Lattice parameter a, density and formation energy across crystals with the Heusler structure

For 11 crystals with the Heusler structure, the table gives the lattice parameter a, density and formation energy as WC calculations in Quantum ESPRESSO 7.5 yield them.

| crystal | a (Å) | density (g/cm³) | formation energy (eV/atom) |
|---|---|---|---|
| CrAlFe2 | 5.60 | 7.2 | -0.178 |
| Al2CoCu | 5.77 | 6.1 | -0.366 |
| AlFe2Mo | 5.79 | 8.0 | -0.194 |
| AlFe2W | 5.80 | 11.0 | -0.224 |
| Al2CuRh | 5.94 | 7.0 | -0.627 |
| ZrNi2Sn | 6.24 | 9.0 | -0.540 |
| ZrRu2Sn | 6.41 | 10.4 | -0.598 |
| ScCdAg2 | 6.65 | 8.4 | -0.292 |
| MgScAg2 | 6.66 | 6.4 | -0.320 |
| ScInAg2 | 6.69 | 8.3 | -0.366 |
| CsK2P | 8.05 | 3.1 | -0.200 |

Knowing the lattice parameter a of a crystal here tells little about its formation energy. The 5 crystals that contain aluminium have a mean lattice parameter a of 5.78 Å, the others one of 6.78 Å.